**Calculated elastic constant C44 and density of states near the Fermi level of crystals of two elements**

This table holds calculated elastic constant C44 and density of states near the Fermi level for 9 crystals of two elements. The calculations used PBEsol and were run in the unnamed code. The atomic mass column is taken from the formula. It was not calculated.

```
crystal    structure  C44 (GPa)  mean atomic mass (u)  DOS within 0.2 eV of the Fermi level (states/eV per atom)
NaIn2         P6/mmm       8.79                 84.21                                                      0.432
HfNb2          P-3m1      21.08                121.43                                                      1.522
CoAu3     Cu3Au type      22.64                162.46                                                      1.608
Ge3Sn5         P-43m      34.06                101.43                                                      0.065
Co3Ge2         P-6m2      64.71                 64.41                                                      0.935
CuMo            R-3m      72.83                 79.75                                                      0.722
NbC      zinc blende      73.77                 52.46                                                      0.494
Nb3Al5        P4/mmm     100.59                 51.70                                                      0.493
NbSi2         P6_422     138.58                 49.69                                                      0.391
```

Of all crystals listed, NbSi2 has the highest elastic constant C44 (138.58 GPa) and NaIn2 the lowest (8.79 GPa). A higher elastic constant C44 tends to go with a lower mean atomic mass. This is a tendency, not a strict rule.

Compare CoAu3 with NaIn2. The elastic constant C44 is 22.64 GPa for CoAu3 and 8.79 GPa for NaIn2. The mean atomic mass is 162.46 u for CoAu3 and 84.21 u for NaIn2, so CoAu3 has the higher mean atomic mass despite its higher elastic constant C44. Averaged over the 4 crystals that contain niobium, the elastic constant C44 is 83.50 GPa. Over the remaining crystals it is 40.61 GPa.